The formation energy, shear modulus, maximum zone-centre phonon frequency without LO shift and Debye temperature of crystals that contain barium

Using VASP, the formation energy, shear modulus, maximum zone-centre phonon frequency without LO shift and Debye temperature of 7 crystals that contain barium were calculated with PBEsol. The results are set out in the table below.

```
crystal            structure  formation energy (eV/atom)  shear modulus (GPa)  max. phonon at Γ, no LO shift (cm⁻¹)  elastic Debye temperature (K)
BaSrHf2O6              I-42m                       -3.49               101.14                                802.25                          485.8
Ba2YNbO6               Fm-3m                       -3.21                82.14                                798.59                          491.3
Ba2CaTeO6              Fm-3m                       -2.50                70.22                                734.60                          458.9
BaPbO3      cubic perovskite                       -1.77                66.17                                561.12                          373.9
Ba2HfSe2S2            I4/mmm                       -1.94                30.49                                359.17                          251.9
BaGa3Pt                 I4mm                       -0.66                31.08                                185.55                          230.4
Ba2SbCl                 R-3m                       -1.63                13.02                                122.01                          163.6
```

On the whole, the shear modulus is higher where the maximum zone-centre phonon frequency without LO shift is higher, though the tendency is not without exceptions. Not every pair fits, however. For Ba2HfSe2S2 and BaGa3Pt the maximum zone-centre phonon frequency without LO shift is 359.17 cm⁻¹ and 185.55 cm⁻¹, and the shear modulus is 30.49 GPa and 31.08 GPa, so the higher maximum zone-centre phonon frequency without LO shift here goes with the lower shear modulus.